For 6 crystals of space group Pmn2_1 that contain phosphorus, the lattice parameter a and lattice parameter b were computed with VASP 6.6.1 using PBE+U. The values are collected in the table below. Strictly speaking, the mean atomic mass is not an outcome of the calculations but a consequence of the composition given by the formula.

```
crystal     a (Å)  b (Å)  mean atomic mass (u)
Gd2Ni7P4    3.719   9.17                  65.3
Gd2Fe7P4    3.725   9.31                  63.8
PrGdNi7P4   3.751   9.22                  64.1
Eu2Ni6PtP4  3.798   9.35                  75.0
Gd2Pd7P4    4.008   9.87                  91.0
Eu2Pd7P4    4.062   9.93                  90.2
```

Crystals with a larger lattice parameter b tend to have a larger lattice parameter a as well. The tendency is not without exceptions. Thus Gd2Fe7P4 has a larger lattice parameter b than PrGdNi7P4 (9.31 Å against 9.22 Å), yet its lattice parameter a is smaller: 3.725 Å compared with 3.751 Å. The lattice parameter b ranges from 9.17 Å for Gd2Ni7P4 to 9.93 Å for Eu2Pd7P4.